# Crystals that contain tellurium: volume per atom and formation energy

Below are 9 crystals that contain tellurium. Their volume per atom and formation energy were calculated using PBE+U as implemented in VASP. Note on the columns: the mean atomic mass is taken from the formula, not calculated.

```
crystal     structure  mean atomic mass (u)  volume per atom (Å³)  formation energy (eV/atom)
LaVTeO6            Cc                  45.9                  14.0                      -2.598
LaMnTeO6           Cc                  46.4                  13.9                      -2.430
Sr2CoTeO6      P2_1/c                  45.8                  13.0                      -2.340
ErCrTeO6        P-31c                  49.2                  12.5                      -2.550
Na3Co3TeO8       C2/m                  33.4                  12.2                      -1.633
Co2Te2O9         Fdd2                  39.8                  11.8                      -1.075
Fe2TeO6      P4_2/mnm                  37.3                  11.2                      -1.647
Li2Cr3TeO8     P6_3mc                  30.4                  10.9                      -2.177
Li4Co3TeO8       R-3m                  28.8                   9.8                      -1.776
```

Crystals with a larger volume per atom tend to have a higher mean atomic mass as well. Not every pair fits. LaVTeO6 has a volume per atom of 14.0 Å³ and ErCrTeO6 one of 12.5 Å³, yet the mean atomic mass of LaVTeO6 (45.9 u) is lower than that of ErCrTeO6 (49.2 u). LaVTeO6 has the largest volume per atom in the table (14.0 Å³), and Li4Co3TeO8 the smallest volume per atom (9.8 Å³).